Comparing mean nearest-neighbour distance, density of states near the Fermi level and surface energy among films that contain rhodium

The following table gives calculated values for the mean nearest-neighbour distance, density of states near the Fermi level and surface energy of 7 films that contain rhodium. The calculations were carried out in SIESTA with PBEsol.

| crystal | crystal structure | film | mean nearest-neighbour distance (Å) | DOS within 0.2 eV of the Fermi level (states/eV per atom) | surface energy (J/m²) |
|---|---|---|---|---|---|
| RhPb(10-10) | P6/mmm | 6.5 Å | 2.738 | 0.8 | 1.35 |
| La2CdRh2(100) | P4/mbm | 7.6 Å | 2.702 | 0.6 | 1.25 |
| PtRh(11-20) | R-3m | 8.2 Å | 2.622 | 1.8 | 2.74 |
| RhRu5(100) | C2/m | 6.5 Å | 2.609 | 1.0 | 2.98 |
| BaRh2As2(101) | I4/mmm | 7.7 Å | 2.581 | 0.3 | 0.97 |
| Cu2Rh(001) | I4/mmm | 16.4 Å | 2.531 | 1.1 | 2.21 |
| Al2NiRh(110) | P4/mmm | 8.4 Å | 2.472 | 0.5 | 1.99 |

Of the crystals in the table, PtRh(11-20) has the highest density of states near the Fermi level, 1.8 states/eV per atom, and BaRh2As2(101) has the lowest, 0.3 states/eV per atom. In most cases, a crystal whose surface energy is higher also has a density of states near the Fermi level that is higher. The tendency does not hold for every pair. Compare RhRu5(100) and PtRh(11-20): RhRu5(100) has the higher surface energy (2.98 J/m² against 2.74 J/m²), while its density of states near the Fermi level is lower (1.0 states/eV per atom against 1.8 states/eV per atom).